We computed the density and volume per atom of 10 crystals of space group I4/mmm that contain aluminium at the SevenNet-l3i5 level in SevenNet 0.13.0, and the table gathers the values. The mean atomic mass in the table is not a calculated quantity. It follows directly from the chemical formula.

\begin{tabular}{lrrr}
\hline
crystal & density (g/cm³) & volume per atom (Å³) & mean atomic mass (u) \\
\hline
SrAl4 & 2.90 & 22.4 & 39 \\
ZrAl3 & 4.04 & 17.7 & 43 \\
Ti3Al & 4.23 & 16.7 & 43 \\
NbAl3 & 4.50 & 16.0 & 43 \\
Al2TlAgF8 & 5.09 & 14.1 & 43 \\
TaAl3 & 6.82 & 16.0 & 65 \\
AlNi2 & 6.92 & 11.5 & 48 \\
HfAl2CN2 & 7.39 & 10.2 & 45 \\
TaNbAl2Pb4O12 & 8.86 & 12.6 & 67 \\
Al2Co2Pt & 9.80 & 12.4 & 73 \\
\hline
\end{tabular}

Broadly, where the density is higher, the volume per atom is smaller. One exception is given by TaNbAl2Pb4O12 and AlNi2: the density is higher for TaNbAl2Pb4O12 (8.86 g/cm³) than for AlNi2 (6.92 g/cm³), while the volume per atom is larger for TaNbAl2Pb4O12 (12.6 Å³) than for AlNi2 (11.5 Å³). The higher density of TaNbAl2Pb4O12 comes from its heavier atoms. Its mean atomic mass is 67 u, compared with 48 u for AlNi2, and this more than makes up for its larger volume per atom.

It should be kept in mind that calculations like these do not show whether each of these crystals can be made, and some have so far existed only on paper.